# Gold-doped crystals compared by substitution energy and distance to the site's neighbours

Here are 13 gold-doped crystals, each with its substitution energy and distance to the site's neighbours as calculated by r2SCAN. The calculations were run in VASP 6.6.1.

```
crystal	crystal structure	defect	substitution energy (eV)	mean distance to neighbours (Å)
TiO2	I4_1/amd	Au-doped, cell of 30 atoms	11.9	2.051
Ga5Pd	I4/mcm	Au-doped, cell of 24 atoms	1.3	2.726
CdS	rock salt	Au-doped, cell of 32 atoms	2.1	2.681
PdSe2	Pa-3	Au-doped, cell of 24 atoms	1.0	2.730
AlPtMo6	Pm-3	Au-doped, cell of 32 atoms	1.3	2.809
Ta2Si	I4/mcm	Au-doped, cell of 24 atoms	2.1	2.680
Mg3CuO4	Pm-3m	Au-doped, cell of 32 atoms	8.8	2.255
Zn2Cd4Se5S	P3m1	Au-doped, cell of 36 atoms	2.5	2.609
Ag	fcc	Au-doped, cell of 27 atoms	-0.2	2.907
NaZnSb	P4/nmm	Au-doped, cell of 24 atoms	0.1	2.837
Ta2O5	Cmmm	Au-doped, cell of 28 atoms	13.2	1.983
Al5Cu	P-3m1	Au-doped, cell of 24 atoms	-0.4	2.741
WSi2	I4/mmm	Au-doped, cell of 27 atoms	2.9	2.669
```

On the whole, the substitution energy and the distance to the site's neighbours move in opposite directions: where the substitution energy is higher, the distance to the site's neighbours is usually smaller. The tendency does not hold everywhere. Compared with Au-doped Al5Cu, Au-doped NaZnSb has a higher substitution energy (0.1 eV against −0.4 eV) but a larger distance to the site's neighbours (2.837 Å against 2.741 Å).

These defects carry no charge, and their energies are calculated for atoms exchanged with the pure elements.